**Crystals that contain germanium compared by refractive index, band gap, effective hole mass and minimum optical phonon frequency**

We use VASP 6.6.1 to calculate, with PBE, the refractive index, band gap, effective hole mass and minimum optical phonon frequency of 6 crystals that contain germanium. The table collects the results.

<table>
<tr><th>crystal</th><th>structure</th><th>long-wavelength refractive index</th><th>band gap (eV)</th><th>hole mass (mₑ)</th><th>min. optical phonon at Γ (cm⁻¹)</th></tr>
<tr><td>Hf2GeN4</td><td>I-42d</td><td>2.7</td><td>1.72</td><td>0.8</td><td>72</td></tr>
<tr><td>SiGeO4</td><td>Pmn2_1</td><td>2.0</td><td>2.56</td><td>1.3</td><td>177</td></tr>
<tr><td>HfTiGe2O8</td><td>Immm</td><td>2.3</td><td>1.42</td><td>1.8</td><td>84</td></tr>
<tr><td>TiGeO4</td><td>P2_1/c</td><td>2.5</td><td>1.47</td><td>1.8</td><td>-31</td></tr>
<tr><td>Li2GeTeO6</td><td>R3</td><td>2.2</td><td>1.77</td><td>2.1</td><td>218</td></tr>
<tr><td>LuNbSiGeO8</td><td>I-4m2</td><td>2.2</td><td>2.86</td><td>6.2</td><td>111</td></tr>
</table>

- Crystals with a higher refractive index mostly have a lower minimum optical phonon frequency.
- Compare Hf2GeN4 and TiGeO4. The refractive index of Hf2GeN4 is higher, 2.7 against 2.5, but its minimum optical phonon frequency is higher: 72 cm⁻¹ against -31 cm⁻¹.
- We find the highest refractive index for Hf2GeN4, at 2.7, and the lowest refractive index for SiGeO4, at 2.0.

In this table, a negative frequency marks an imaginary mode. An imaginary mode tells us that the structure is not stable in this form.